### Calculated distance to the site's neighbours, change in volume per atom and density of states near the Fermi level for point defects in crystals that contain germanium

All values in the following table come from PBE calculations in GPAW 26.7.0 and give the distance to the site's neighbours, change in volume per atom and density of states near the Fermi level of 12 point defects in crystals that contain germanium.

| crystal | crystal structure | defect | mean distance to neighbours (Å) | change in volume (%) | DOS within 0.4 eV of the Fermi level (states/eV per atom) |
|---|---|---|---|---|---|
| MnGaGe | P4/nmm | 12.5% Ti | 2.72 | 2.569 | 0.5 |
| PtGe2 | Pnnm | 25% Ga, +1% biaxial strain in the (100) plane | 2.59 | 0.918 | 0.5 |
| Ge5Sn3 | R3 | Al-doped, cell of 32 atoms | 2.59 | 0.817 | 0.4 |
| Ta2NbGe6 | C222 | As-doped, cell of 36 atoms | 2.82 | 0.105 | 0.3 |
| SiGe2C | Pmm2 | B-doped, cell of 32 atoms | 2.09 | 0.885 | 0.2 |
| Si7Ge | R3 | Bi-doped, cell of 32 atoms | 2.72 | 2.031 | 0.2 |
| SiGe2Sn | R3m | Bi-doped, +3% biaxial strain in the (0001) plane, cell of 28 atoms | 2.78 | 0.191 | 0.1 |
| CaAl2Ge2 | P-3m1 | Zn-doped, cell of 30 atoms | 2.60 | −0.099 | 0.1 |
| Ge3Sn | P3m1 | 11.1% Ga | 2.49 | −1.357 | 0.1 |
| Si3Ge2Sn | P3m1 | B-doped, cell of 24 atoms | 2.21 | −4.176 | 0.1 |
| Si5Ge6Pb | P3m1 | 5% Ga | 2.46 | −0.015 | 0.1 |
| SiGe4C5 | Cm | Al-doped, cell of 30 atoms | 2.01 | −0.076 | 0.1 |

As a rule of thumb for this table, a larger change in volume per atom goes along with a higher density of states near the Fermi level, though not in every case. One exception to this is Bi-doped Si7Ge, which has a larger change in volume per atom than Al-doped Ge5Sn3 (2.031 % against 0.817 %), yet its density of states near the Fermi level of 0.2 states/eV per atom is lower than the 0.4 states/eV per atom of Al-doped Ge5Sn3. Splitting the table helps here: the 4 crystals that contain tin reach a mean change in volume per atom of −1.131 %, and the remaining ones 0.790 %.